The following lattice parameter a and density of 9 crystals with the zinc-blende structure come from calculations I ran in SevenNet 0.13.0 with SevenNet-0+D3(BJ). The mean atomic mass needs no calculation. I derived it from the formula of each crystal.

<table>
<tr><th>crystal</th><th>mean atomic mass (u)</th><th>a (Å)</th><th>density (g/cm³)</th></tr>
<tr><td>MgS</td><td>28.18</td><td>5.6236</td><td>2.1</td></tr>
<tr><td>AgI</td><td>117.39</td><td>6.5015</td><td>5.7</td></tr>
<tr><td>CuBr</td><td>71.72</td><td>5.6160</td><td>5.4</td></tr>
<tr><td>BeS</td><td>20.54</td><td>4.8211</td><td>2.4</td></tr>
<tr><td>AuI</td><td>161.94</td><td>6.4073</td><td>8.2</td></tr>
<tr><td>CdSe</td><td>95.69</td><td>6.1297</td><td>5.5</td></tr>
<tr><td>CuI</td><td>95.22</td><td>5.9581</td><td>6.0</td></tr>
<tr><td>ZnS</td><td>48.72</td><td>5.3846</td><td>4.1</td></tr>
<tr><td>LiI</td><td>66.92</td><td>6.2688</td><td>3.6</td></tr>
</table>

The lattice parameter a is largest for AgI and smallest for BeS. On the whole, the lattice parameter a rises with the mean atomic mass, though not for every pair.

CuI and LiI go against this: CuI has the higher mean atomic mass of the two (95.22 u against 66.92 u), yet its lattice parameter a is smaller (5.9581 Å against 6.2688 Å). I find no consistent direction in lattice parameter a as one element moves down its group: CuI 5.9581 Å, AgI 6.5015 Å, AuI 6.4073 Å. Among the 3 entries that contain sulfur, the lattice parameter a averages 5.2764 Å. The remaining crystals average 6.1469 Å.